### Computed bulk modulus, minimum optical phonon frequency and shear modulus of crystals that contain aluminium

Calculations with SevenNet-0 in SevenNet were carried out for 13 crystals that contain aluminium. The table lists the resulting bulk modulus, minimum optical phonon frequency and shear modulus.

| crystal | bulk modulus (GPa) | min. optical phonon at Γ (cm⁻¹) | shear modulus (GPa) |
|---|---|---|---|
| GaAlSb2 (R3m) | 45 | 52.6 | 16.8 |
| AlGa2InS6 (R3) | 74 | 48.7 | 18.7 |
| AlGaSbAs (Pm) | 49 | 49.0 | 19.7 |
| Al7Pt3 (Im-3m) | 120 | 42.4 | 20.0 |
| Al2Tl2SO3 (R-3m) | 69 | -151.2 | 23.2 |
| Al6Sb2AsP3 (Pm) | 69 | 50.5 | 27.7 |
| Al2GaBAs3N (Amm2) | 76 | 84.2 | 30.6 |
| Li2VAlO4 (P2/m) | 99 | 152.6 | 34.0 |
| Al4NiIr2Ru (Cmmm) | 201 | 77.0 | 42.3 |
| Zr4AlGaC2 (P-6m2) | 120 | 48.9 | 43.5 |
| NbAlCo2 (P4/mmm) | 223 | 84.7 | 45.5 |
| Mn4AlGaB4 (C2/m) | 209 | 97.3 | 63.3 |
| AlInO3 (R3m) | 179 | 168.6 | 76.8 |

As a rule, where the shear modulus was higher, the minimum optical phonon frequency was higher too. The trend did not hold for Al2Tl2SO3 compared with GaAlSb2. Although Al2Tl2SO3 had the higher shear modulus (23.2 GPa versus 16.8 GPa), its minimum optical phonon frequency (-151.2 cm⁻¹) was lower than that of GaAlSb2 (52.6 cm⁻¹). The highest minimum optical phonon frequency in the table belonged to AlInO3, at 168.6 cm⁻¹, and the lowest to Al2Tl2SO3, at -151.2 cm⁻¹. Imaginary phonon frequencies were entered in the table as negative values. Each of these meant that the structure was not stable in the form that was computed.